# Results for point defects in crystals that contain lithium: distance to the site's neighbours, change in volume per atom and gap between filled and empty levels

Here we have 7 point defects in crystals that contain lithium. Their distance to the site's neighbours, change in volume per atom and gap between filled and empty levels were computed with r2SCAN+D3(BJ), using the unnamed code.

```
crystal    crystal structure                      defect  mean distance to neighbours (Å)  change in volume (%)  gap between filled and empty levels (eV)
LiTaO3                   R3c                      25% Te                             2.04                  1.17                                      0.02
Li7TaO6                   R3  Se-doped, cell of 56 atoms                             2.37                  4.36                                      3.86
Li2O            antifluorite   H-doped, cell of 48 atoms                             2.08                  2.07                                      0.00
LiAsSe2                 C2/m   P-doped, cell of 32 atoms                             2.33                 -0.49                                      0.36
NaLiNb2O6                 R3   N-doped, cell of 40 atoms                             2.19                  0.50                                      1.01
LiF                rock salt  Cl-doped, cell of 54 atoms                             2.20                  4.47                                      9.11
LiNbO3                   R3c                    7.14% Cu                             2.37                  0.50                                      1.66
```

On the whole, the gap between filled and empty levels follows the distance to the site's neighbours: a crystal with a larger distance to the site's neighbours usually has a larger gap between filled and empty levels. Look at LiNbO3 with 7.14% Cu and Cl-doped LiF to see that the rule is not strict: LiNbO3 with 7.14% Cu has a larger distance to the site's neighbours (2.37 Å against 2.20 Å), but a smaller gap between filled and empty levels (1.66 eV against 9.11 eV). N-doped NaLiNb2O6 and Cl-doped LiF have nearly the same distance to the site's neighbours (2.19 Å and 2.20 Å), but clearly different gaps between filled and empty levels: 1.01 eV against 9.11 eV.